**Films that contain aluminium: calculated mean nearest-neighbour distance, minimum direct gap, ionisation energy and electron affinity**

For 13 films that contain aluminium, the table gives the mean nearest-neighbour distance, minimum direct gap, ionisation energy and electron affinity as we calculate them with PBEsol, using VASP.

```
crystal             crystal structure                     film  mean nearest-neighbour distance (Å)  minimum direct gap (eV)  ionisation energy (eV)  electron affinity (eV)
AlInSbAs(11-20)                   R3m                    4.3 Å                                 2.53                    1.517                   5.210                    3.70
AlGa4Sb2As3(11-20)                R3m                    8.3 Å                                 2.50                    1.080                   4.846                    4.10
AlGaInAs3(100)                      –   8 Å, As at the surface                                 2.48                    1.107                   5.016                    4.10
AlAgSe2(110)                    I-42d                   10.4 Å                                 2.42                    1.719                   5.810                    4.15
Al5As3P2(11-20)                   R3m                    7.9 Å                                 2.39                    1.338                   5.523                    4.41
AlGa2In2P5(11-20)                 R3m                    6.0 Å                                 2.38                    0.634                   5.395                    4.91
AlGa4AsP4(100)                   Imm2                    3.9 Å                                 2.30                    1.715                   5.511                    3.80
Sc3AlN4(010)                   P2_1/m                    6.2 Å                                 1.99                    1.369                   3.683                    2.59
LaAlO3(11-20)                    R-3c                    8.0 Å                                 1.96                    3.851                   6.231                    2.45
AlN(10-10)                   P6_3/mmc                    8.6 Å                                 1.88                    1.897                   4.845                    2.95
Al8In2O15(0001)                     –  11 Å, In at the surface                                 1.84                    2.096                   4.583                    2.49
AlCoO3(0001)                      R-3                    8.6 Å                                 1.83                    1.199                   6.751                    5.56
AlB2PN2(100)                     Imm2                    5.3 Å                                 1.62                    0.655                   4.403                    4.16
```

For these crystals, the mean nearest-neighbour distance tells us little about the minimum direct gap: the two show no clear relation. AlInSbAs(11-20) has the largest mean nearest-neighbour distance in the table, 2.53 Å, and AlB2PN2(100) has the smallest mean nearest-neighbour distance, 1.62 Å.